**Computed band gaps for crystals of four elements**

Below are calculated values for 10 crystals of four elements. The table gives the band gaps, computed with PBEsol in Quantum ESPRESSO. The formula alone gives the mean atomic mass. No calculation was needed for it.

| crystal | structure | mean atomic mass (u) | band gap (eV) |
|---|---|---|---|
| SrCaZr2O6 | I-42m | 40.61 | 3.78 |
| TiSiSn2O8 | I-4m2 | 36.78 | 2.16 |
| SrMoSnO6 | P312 | 44.25 | 2.01 |
| Zn3AlGaO6 | R3m | 35.35 | 1.31 |
| ZnGaAsS | R3m | 60.52 | 0.88 |
| MgZnCd2O4 | P4/mmm | 47.31 | 0.00 |
| NbCrCN | P3m1 | 42.73 | 0.00 |
| MnFeNi5Pt | Pmm2 | 74.92 | 0.00 |
| InNi3Au3Sn | Pmm2 | 125.06 | 0.00 |
| Ga3InSb2As2 | Cm | 89.67 | 0.00 |

As a tendency, the band gap is smaller in crystals whose mean atomic mass is higher. Compare ZnGaAsS with NbCrCN. The mean atomic mass is 60.52 u for ZnGaAsS and 42.73 u for NbCrCN. The band gap is 0.88 eV for ZnGaAsS and 0.00 eV for NbCrCN, so it is larger for the crystal with the higher mean atomic mass.

These calculations do not show whether all of these crystals can be made. Some exist only on paper.